This table holds calculated density of states near the Fermi level and work function for 6 films that contain molybdenum. The method is PBEsol, and the program is GPAW with local orbitals. Before these calculations, the structures had been relaxed with r2SCAN.

```
crystal          crystal structure    film  DOS within 0.2 eV of the Fermi level (states/eV per atom)  work function (eV)
WMoSi3Ge(010)                 Amm2   9.1 Å                                                        0.5                 4.4
W2MoSi4Ge2(010)               C2/m   9.1 Å                                                        0.5                 4.5
LiMoC2(11-20)                 R-3m   9.2 Å                                                        0.4                 4.6
Nb2MoSi6(001)                 C222  13.1 Å                                                        0.6                 4.0
MoAsP(010)                  Cmc2_1  11.5 Å                                                        0.3                 4.8
MoSiGe(010)                   Fdd2   6.6 Å                                                        0.6                 4.4
```

Crystals with a larger work function mostly have a lower density of states near the Fermi level. Mean density of states near the Fermi level: 0.5 states/eV per atom for the 3 crystals that contain germanium, 0.4 states/eV per atom for all others.